Formation energy and density calculated for crystals of space group R-3m

Listed here are 11 crystals of space group R-3m together with their formation energy and density, which were obtained from rev-vdW-DF2 calculations in VASP. The column of mean atomic masses is derived from the formulas rather than computed.

| crystal | formation energy (eV/atom) | mean atomic mass (u) | density (g/cm³) |
|---|---|---|---|
| TaGe | 0.4554 | 126.79 | 10.805 |
| ZnBi2Te4 | -0.2091 | 141.96 | 7.491 |
| SnBi2Te4 | -0.2522 | 149.58 | 7.285 |
| GeBi2As2I2 | -0.2580 | 127.75 | 7.009 |
| Y2HfB6 | -0.7446 | 46.80 | 6.934 |
| MnBi2P2I2 | -0.1880 | 112.66 | 6.762 |
| GeSb2Te2S2 | -0.0853 | 90.78 | 5.840 |
| Ga2GeSe4 | -0.3832 | 75.42 | 5.643 |
| Sc2Te2Se | -1.3599 | 84.82 | 5.231 |
| NaSn2As2 | -0.2626 | 82.05 | 5.210 |
| Hf2CdGeCl12 | -1.5703 | 60.46 | 2.896 |

Moving to entries with a higher density, one usually finds that the formation energy is higher as well. Compared with GeSb2Te2S2, SnBi2Te4 has a higher density (7.285 g/cm³ vs. 5.840 g/cm³) and still a lower formation energy (-0.2522 eV/atom vs. -0.0853 eV/atom), contrary to the trend.